Below you will find substitution energy and maximum atomic spin moment of 11 point defects in crystals that contain zinc. The numbers come from PBEsol calculations run in VASP 6.6.1.

\begin{tabular}{lrrrr}
\hline
crystal & crystal structure & defect & substitution energy (eV) & max. spin moment of an atom (μB) \\
\hline
ZnN2O6 & Pa-3 & Ge-doped, cell of 36 atoms & -0.4 & 0.1 \\
ZnCoO2 & R-3m & Cr-doped, cell of 28 atoms & -2.1 & 2.8 \\
CaZnO2 & P3m1 & Ag-doped, cell of 48 atoms & 6.3 & 0.3 \\
Zn3CoO4 & Pm & Mg-doped, cell of 32 atoms & -2.4 & 2.4 \\
MnZnNi6 & P4/mmm & Al-doped, cell of 32 atoms & -1.2 & 3.0 \\
ZnO & zinc blende & Pd-doped, cell of 32 atoms & 4.4 & 1.1 \\
Mg2ZnO3 & P-3m1 & Au-doped, cell of 24 atoms & 4.7 & 0.5 \\
MnZnO3 & R32 & La-doped, cell of 40 atoms & -2.4 & 2.5 \\
MgZn4CdO6 & Pmm2 & Cu-doped, cell of 24 atoms & 2.5 & 0.6 \\
MgZnO2 & Pm & Cu-doped, cell of 24 atoms & 5.0 & 0.6 \\
ZnCu7 & P2/m & Fe-doped, cell of 32 atoms & 0.7 & 2.3 \\
\hline
\end{tabular}

Of all the crystals listed, Al-doped MnZnNi6 has the largest maximum atomic spin moment (3.0 μB) and Ge-doped ZnN2O6 the smallest (0.1 μB). In most cases a larger maximum atomic spin moment goes along with a lower substitution energy.

Cu-doped MgZnO2 goes against this: its maximum atomic spin moment is larger than that of Ge-doped ZnN2O6 (0.6 μB against 0.1 μB), yet its substitution energy is higher (5.0 eV against -0.4 eV). For maximum atomic spin moment, the mean is 0.6 μB across the 3 crystals that contain magnesium and 1.8 μB across the others.